**Crystals of the NiAs type compared by Fermi velocities**

Listed below are 14 crystals of the NiAs type together with their Fermi velocities, as calculated in VASP 6.6.1 at the r2SCAN level. Note for reference: the atomic positions and cells were relaxed with PBE before these calculations were run. We include the mean atomic mass for comparison, but it is derived from the formula rather than from the calculations.

| crystal | mean atomic mass (u) | mean Fermi velocity (×10⁵ m/s) |
|---|---|---|
| FeO | 35.92 | 2.05 |
| FeSb | 88.80 | 2.48 |
| NiS | 45.38 | 3.42 |
| CrP | 41.48 | 3.87 |
| CrAs | 63.46 | 4.30 |
| CrSb | 86.88 | 5.03 |
| NiTe | 93.15 | 5.07 |
| ZrN | 52.62 | 6.25 |
| MoN | 54.98 | 7.14 |
| PtSb | 158.42 | 7.77 |
| PdSb | 114.09 | 7.93 |
| IrSn | 155.47 | 8.13 |
| PtBi | 202.03 | 9.20 |
| SnP | 74.84 | 10.96 |

There is a tendency, rather than a strict rule, for a higher Fermi velocity to accompany a higher mean atomic mass. The trend does not hold for ZrN and FeSb. Although the Fermi velocity of ZrN is higher (6.25 ×10⁵ m/s against 2.48 ×10⁵ m/s), its mean atomic mass of 52.62 u is lower than the 88.80 u of FeSb. Compare also SnP with PtSb. Of the two, SnP has the higher Fermi velocity, 10.96 ×10⁵ m/s as opposed to 7.77 ×10⁵ m/s, and yet the lower mean atomic mass, 74.84 u as opposed to 158.42 u. The Fermi velocity ranges from 2.05 ×10⁵ m/s for FeO up to 10.96 ×10⁵ m/s for SnP.